Calculations with PBEsol, performed in GPAW 26.7.0, provide the formation energy and band gap of the 11 crystals that contain beryllium gathered in the following table. Unlike the other columns, the mean atomic mass is fixed by the formula and needs no calculation. These results do not establish that each crystal can actually be made. Some of the structures considered exist only on paper.

<table>
<tr><th>crystal</th><th>mean atomic mass (u)</th><th>formation energy (eV/atom)</th><th>band gap (eV)</th></tr>
<tr><td>BeSiN2 (P3m1)</td><td>16.28</td><td>-1.137</td><td>2.711</td></tr>
<tr><td>ZnBeSe2 (P3m1)</td><td>58.08</td><td>-0.695</td><td>2.195</td></tr>
<tr><td>Zn3BeSe4 (P-43m)</td><td>65.13</td><td>-0.688</td><td>1.862</td></tr>
<tr><td>Be3Cd3SeS5 (Cm)</td><td>50.29</td><td>-0.726</td><td>1.788</td></tr>
<tr><td>Be2HgSeS2 (Imm2)</td><td>60.28</td><td>-0.699</td><td>1.194</td></tr>
<tr><td>K4BeAs2 (R-3m)</td><td>45.04</td><td>-0.388</td><td>0.927</td></tr>
<tr><td>CaBe2Sb2 (P-3m1)</td><td>60.32</td><td>-0.310</td><td>0.209</td></tr>
<tr><td>Be4GaRe (F-43m)</td><td>48.66</td><td>-0.047</td><td>0.000</td></tr>
<tr><td>BeAlB (half-Heusler)</td><td>15.60</td><td>-0.044</td><td>0.000</td></tr>
<tr><td>ZnBeGeSnP4 (Ama2)</td><td>48.70</td><td>-0.182</td><td>0.000</td></tr>
<tr><td>Be3Ni (I4/mmm)</td><td>21.43</td><td>-0.299</td><td>0.000</td></tr>
</table>

Averaged over the 4 crystals that contain selenium, the band gap is 1.760 eV, while the remaining crystals average 0.550 eV. The formation energy and the band gap broadly move in opposite directions: where the formation energy is higher, the band gap is usually smaller. Not every pair follows this pattern. Although ZnBeSe2 has a higher formation energy than Be3Cd3SeS5, -0.695 eV/atom versus -0.726 eV/atom, its band gap of 2.195 eV is larger than that of Be3Cd3SeS5, which is 1.788 eV.